Maximum atomic spin moment and gap between filled and empty levels of point defects in crystals that contain boron

Below are the maximum atomic spin moment and gap between filled and empty levels of 8 point defects in crystals that contain boron. All values were calculated with r2SCAN, using VASP 6.6.1.

| crystal | crystal structure | defect | max. spin moment of an atom (μB) | gap between filled and empty levels (eV) |
|---|---|---|---|---|
| BPO4 | I-4 | Sn-doped, cell of 30 atoms | 0.149 | 0.00 |
| GaBO3 | R-3c | Zn-doped, cell of 40 atoms | 0.193 | 0.00 |
| Ba2MgB2O6 | R-3m | 12.5% Si | 0.184 | 1.86 |
| BAs | zinc blende | As interstitial, cell of 33 atoms | 0.303 | 0.15 |
| Al3BN4 | Cmc2_1 | Fe-doped, cell of 48 atoms | 3.820 | 1.59 |
| Mg3BN3 | P6_3/mmc | 25% Ge | 0.195 | 0.00 |
| BN | – | S-doped, sheet, cell of 32 atoms | 0.098 | 0.95 |
| CuBSe2 | I-42d | I-doped, cell of 32 atoms | 0.215 | 0.73 |

No clear connection between the maximum atomic spin moment and the gap between filled and empty levels can be seen here.